The following table contains mean nearest-neighbour distances for 11 crystals of space group Imm2 that contain tin. The values were calculated with CP2K 2026.2 at the PBE level. Mean atomic masses are obtained from the formulas alone and were not calculated.

| crystal | mean atomic mass (u) | mean nearest-neighbour distance (Å) |
|---|---|---|
| Si4GeSnC4 | 35 | 1.9927 |
| ZrSi4SnC4 | 37 | 2.0553 |
| Si4SnPbC4 | 49 | 2.0430 |
| Si2Ge7Sn | 68 | 2.4776 |
| Si2GeSn3 | 81 | 2.6102 |
| Sn3TeSeS | 99 | 2.9312 |
| Ge2SnTe2Se | 100 | 2.8375 |
| Cd2SnTe2Se | 113 | 2.9671 |
| Ge3Sn3Pb4 | 140 | 2.7950 |
| GeSn3Pb2 | 141 | 2.8554 |
| SnPb2Te2Se | 145 | 3.0344 |

Where the mean nearest-neighbour distance is larger, the mean atomic mass is, as a rule, higher too. Against this trend, the mean atomic mass of Sn3TeSeS (99 u) is lower than that of Ge3Sn3Pb4 (140 u), even though the mean nearest-neighbour distance of Sn3TeSeS (2.9312 Å) is larger than that of Ge3Sn3Pb4 (2.7950 Å). The tendency is likewise not followed by Cd2SnTe2Se and GeSn3Pb2. The larger mean nearest-neighbour distance is found for Cd2SnTe2Se (2.9671 Å, compared with 2.8554 Å for GeSn3Pb2), while the mean atomic mass of Cd2SnTe2Se, 113 u, is lower than that of GeSn3Pb2, 141 u. Of all entries, the mean nearest-neighbour distance is largest for SnPb2Te2Se (3.0344 Å) and smallest for Si4GeSnC4 (1.9927 Å).